### The density, density of states near the Fermi level and net spin moment per atom of crystals of space group Pmm2

We computed the density, density of states near the Fermi level and net spin moment per atom of 14 crystals of space group Pmm2 at the PBE level in VASP, and the table gathers the values.

```
crystal      density (g/cm³)  DOS within 0.2 eV of the Fermi level (states/eV per atom)  net moment per atom (μB)
Fe2Ni3Pd2Pt             11.1                                                      0.845                      1.15
MnCoPd3Pt3              14.3                                                      1.129                      0.97
Ag3Ir                   12.8                                                      0.640                      0.16
ZrCo3Si4                 6.1                                                      0.548                      0.03
MnFe2Ni3Pd2              9.0                                                      0.933                      1.55
ZnCdFeNi                 8.4                                                      0.621                      0.74
Co3NiPdPt               11.8                                                      1.192                      1.15
AlRuBi2O6                8.6                                                      0.266                      0.11
YHf2V                    9.2                                                      1.114                      0.36
AlCo                     5.8                                                      0.739                      0.41
Zr2HfVN4                 8.5                                                      0.439                      0.18
Co5Cu3                   8.9                                                      0.931                      1.00
MnCoNi6                  8.7                                                      1.190                      1.09
Co5Ru3                  10.4                                                      1.190                      0.76
```

As a rule, though not a strict one, the net spin moment per atom increases along with the density of states near the Fermi level. One exception is given by Co5Ru3 and Fe2Ni3Pd2Pt: the density of states near the Fermi level is higher for Co5Ru3 (1.190 states/eV per atom) than for Fe2Ni3Pd2Pt (0.845 states/eV per atom), while the net spin moment per atom is smaller for Co5Ru3 (0.76 μB) than for Fe2Ni3Pd2Pt (1.15 μB). A second exception is MnCoNi6, which has a higher density of states near the Fermi level than MnFe2Ni3Pd2 (1.190 states/eV per atom against 0.933 states/eV per atom), yet its net spin moment per atom is smaller than that of MnFe2Ni3Pd2 (1.09 μB against 1.55 μB). The densities here are likely slightly too low, since PBE usually gives volumes a little larger than measured.